## Survey of point defects in crystals that contain gallium: maximum atomic spin moment and maximum gap near the Fermi level

Calculations with PBEsol in Quantum ESPRESSO give the maximum atomic spin moment and maximum gap near the Fermi level of the 7 point defects in crystals that contain gallium listed below.

```
crystal    crystal structure                                     defect  max. spin moment of an atom (μB)  max. gap near the Fermi level (eV)
Al3GaO6                   R3                 Cd-doped, cell of 40 atoms                             0.105                                 4.1
Al5GaN6                 P31m  N vacancy (site 2 of 3), cell of 35 atoms                             0.024                                 2.7
ZnGa4CdO8              F-43m                 Ni-doped, cell of 28 atoms                             0.730                                 0.6
GaN                 wurtzite           N interstitial, cell of 37 atoms                             0.266                                 0.4
Ga3InO6                   R3                                   8.33% Zn                             0.118                                 1.9
GaPO4                    I-4           P interstitial, cell of 31 atoms                             0.171                                 2.0
ScGaO3                   R3c                 Zn-doped, cell of 40 atoms                             0.115                                 3.5
```

The maximum gap near the Fermi level ranges from 0.4 eV for the N interstitial in GaN to 4.1 eV for Cd-doped Al3GaO6. In general, the maximum gap near the Fermi level is smaller where the maximum atomic spin moment is larger, though not in every case. The tendency does not hold for Cd-doped Al3GaO6 and the N vacancy in Al5GaN6. The maximum atomic spin moment of Cd-doped Al3GaO6 is larger (0.105 μB against 0.024 μB), but its maximum gap near the Fermi level is larger (4.1 eV against 2.7 eV).